Calculated formation energy and elastic constant C44 are given here for 17 crystals of space group R-3m. The method is PET-OMat-S, and the program is UPET 0.3.1.

| crystal | formation energy (eV/atom) | C44 (GPa) |
|---|---|---|
| Ru4Mo3 | 0.1292 | 90.6 |
| Cu5Pt | 0.3255 | 0.3 |
| MgAl3Si8 | 0.1913 | 22.9 |
| MnIn2FeCu4 | 0.1259 | 20.9 |
| GeSn5N8 | 0.1602 | 85.2 |
| CsLaCl4 | -2.4691 | 11.6 |
| Y4MgScRh2 | -0.2907 | 20.5 |
| Co3Rh | 0.0687 | 87.7 |
| Sn6SbAs3 | 0.1569 | 5.9 |
| MnCo3 | 0.0668 | 59.2 |
| Al2Co2Ag | -0.0258 | 47.2 |
| LiY3Cd2Pd2 | -0.3158 | 19.6 |
| Cr3Al4C6 | 0.1379 | 116.3 |
| K4CdAs2 | -0.4268 | 4.9 |
| HgPbTe2 | -0.1835 | 2.7 |
| TaNbCo4 | -0.1894 | 107.3 |
| InAgSe2 | -0.3385 | 9.7 |

The elastic constant C44 does not follow the formation energy in any clear way here. At 0.3255 eV/atom, Cu5Pt has the highest formation energy in the table. At the other end stands CsLaCl4, with -2.4691 eV/atom.